# Calculated density of states near the Fermi level and lattice parameter b across crystals of space group C2/m that contain carbon

The table lists the density of states near the Fermi level and lattice parameter b of 16 crystals of space group C2/m that contain carbon, which we calculate with r2SCAN in GPAW. Some of these crystals exist only on paper, and calculations like these do not reveal whether every one of them can be made.

```
crystal     DOS within 0.2 eV of the Fermi level (states/eV per atom)  b (Å)
Ta3Nb2C5                                                         0.33   4.47
Ta3NbC4                                                          0.33   3.16
Nb2CN                                                            0.33   3.15
Hf2TaNbC4                                                        0.28   3.21
Hf2TaNb2C5                                                       0.31   3.20
TaNbC2                                                           0.34   3.16
WCS                                                              0.39   3.09
TaNb3C4                                                          0.35   3.16
WCO                                                              0.34   2.89
Cr2Mo2C3                                                         0.65   3.02
Ta2NbW2C5                                                        0.39   3.12
Ti2Cr2C3                                                         0.64   2.97
ZrVC2                                                            0.43   3.15
Ta3W2C5                                                          0.34   4.41
Ta2VMoC4                                                         0.35   3.10
Ti2Ta3C5                                                         0.29   4.42
```

Where the density of states near the Fermi level is higher, the lattice parameter b is usually smaller. One exception involves ZrVC2 and WCO. The density of states near the Fermi level of ZrVC2 is higher (0.43 states/eV per atom against 0.34 states/eV per atom), but its lattice parameter b is larger (3.15 Å against 2.89 Å). Another exception involves Ta3Nb2C5 and Hf2TaNbC4. Although the density of states near the Fermi level of Ta3Nb2C5 is higher (0.33 states/eV per atom against 0.28 states/eV per atom), the lattice parameter b of Ta3Nb2C5 is larger than that of Hf2TaNbC4 (4.47 Å against 3.21 Å).